Comparison of volume per atom and density across crystals with the fcc structure

Each row gives the calculated volume per atom and density for one of 13 crystals with the fcc structure. The calculations used r2SCAN, run in VASP 6.6.1.

| crystal | volume per atom (Å³) | density (g/cm³) |
|---|---|---|
| B | 5.8 | 3.10 |
| V | 13.8 | 6.14 |
| Tc | 14.3 | 11.25 |
| Pd | 14.9 | 11.84 |
| Al | 15.8 | 2.83 |
| Ag | 17.3 | 10.37 |
| Ti | 17.4 | 4.55 |
| Au | 17.5 | 18.65 |
| Ta | 18.7 | 16.09 |
| Hf | 22.4 | 13.26 |
| Br | 25.8 | 5.15 |
| Tl | 29.9 | 11.33 |
| Y | 33.2 | 4.44 |

Y shows the largest volume per atom of the set, 33.2 Å³, and B the smallest, 5.8 Å³. The data give no clear trend of volume per atom with density. For a crystal, density equals mean atomic mass over volume per atom. Mass in u divided by volume in Å³, times 1.6605, yields g/cm³. The density hardly separates Tc (11.25 g/cm³) from Tl (11.33 g/cm³). Their volumes per atom, 14.3 Å³ and 29.9 Å³, differ distinctly.